# Calculated band gap and volume per atom of crystals that contain zinc

This table gives band gap and volume per atom for 13 crystals that contain zinc. None of these values are measured. They come from PBEsol calculations carried out in VASP.

```
crystal        structure  band gap (eV)  volume per atom (Å³)
Mg4ZnCd3Te8          R3m           1.26                 32.98
Mg2ZnCdTe4         P-42m           1.48                 32.17
Zn3Hg5Se7S           R3m           0.00                 26.02
Zn2Sn2SbP3            C2           0.27                 24.23
ZnHgS2             P-6m2           0.00                 22.42
ZnHgTeS           P4/mmm           0.00                 22.18
Zn5CdSe2S4          P3m1           1.33                 21.15
Zn6TeS5             P3m1           0.16                 20.57
Mg2ZnGe3S6          P2/m           0.00                 17.93
MgZnPF             P-6m2           0.18                 17.07
Hf4ZnAl2Ga4Ag        P-1           0.00                 16.52
NaZnHF2             Pmmm           2.64                 11.00
Li4MgZnSiGeO8         Pm           3.75                 10.47
```

In this table there is no clear relation between the volume per atom and the band gap. The volume per atom is largest for Mg4ZnCd3Te8 (32.98 Å³) and smallest for Li4MgZnSiGeO8 (10.47 Å³). The 3 crystals that contain cadmium have a mean volume per atom of 28.77 Å³, compared with 18.84 Å³ for the others.